# Table of Fermi velocity and volume per atom for crystals that contain selenium

The table lists the Fermi velocity and volume per atom of 8 crystals that contain selenium, calculated with r2SCAN+D3(BJ) in the unnamed plane-wave code.

```
crystal             mean Fermi velocity (×10⁵ m/s)  volume per atom (Å³)
TiSe2 (R-3m)                                 3.566                 22.49
LaSe (rock salt)                             6.940                 28.03
TaSe2 (R3m)                                  2.741                 22.08
ZrSe2 (fluorite)                             2.806                 23.43
TiSe2 (R3m)                                  1.374                 22.02
AgSe (zinc blende)                           5.188                 25.32
NbSe2 (R3m)                                  2.354                 22.03
TiSe2 (CdI2 type)                            3.470                 21.78
```

The highest Fermi velocity belongs to LaSe, at 6.940 ×10⁵ m/s. The lowest Fermi velocity belongs to TiSe2 (R3m), at 1.374 ×10⁵ m/s. On the whole, the Fermi velocity and the volume per atom rise together: where the Fermi velocity is higher, the volume per atom is mostly larger too. The trend does not hold for TiSe2 (CdI2 type) and TaSe2. Although TiSe2 (CdI2 type) has the higher Fermi velocity, 3.470 ×10⁵ m/s compared with 2.741 ×10⁵ m/s, its volume per atom of 21.78 Å³ is smaller than that of TaSe2, 22.08 Å³.